# Mean nearest-neighbour distance and work function of films with (001) faces

For 14 films with (001) faces, the table gives the mean nearest-neighbour distance and work function as calculated with PBE in VASP.

```
crystal         crystal structure                     film  mean nearest-neighbour distance (Å)  work function (eV)
Sr(001)                       fcc                   12.0 Å                                4.235                 2.5
ZrTi4N5(001)                 I4/m                    6.5 Å                                2.068                 2.8
CdNiO2(001)                     –   8 Å, Cd at the surface                                1.991                 3.9
HfPtSi(001)                  Pnma                    7.6 Å                                2.565                 4.1
CdNiSb4(001)               P2_1/c                    9.9 Å                                2.642                 4.1
Ti3AlGaSn(001)                  –  14 Å, Sn at the surface                                2.764                 4.2
HfSi2(001)                   Cmcm                    7.3 Å                                2.523                 4.3
Ag2Pd(001)                   Immm                    4.3 Å                                2.812                 4.4
WSi2(001)                  I4/mmm                    7.8 Å                                2.565                 4.5
InSb2(001)                      –   7 Å, Sb at the surface                                3.336                 4.6
Fe2Ni(001)                 I4/mmm                    5.5 Å                                2.487                 4.7
In2Au(001)                      –  14 Å, Au at the surface                                3.038                 4.7
FeCoNi(001)                  P2/m                   12.3 Å                                2.473                 4.9
Pd(001)                       fcc                   13.8 Å                                2.774                 5.1
```

Of all the crystals listed, Pd(001) has the largest work function (5.1 eV) and Sr(001) the smallest (2.5 eV). For these crystals, the work function does not follow the mean nearest-neighbour distance in any clear way.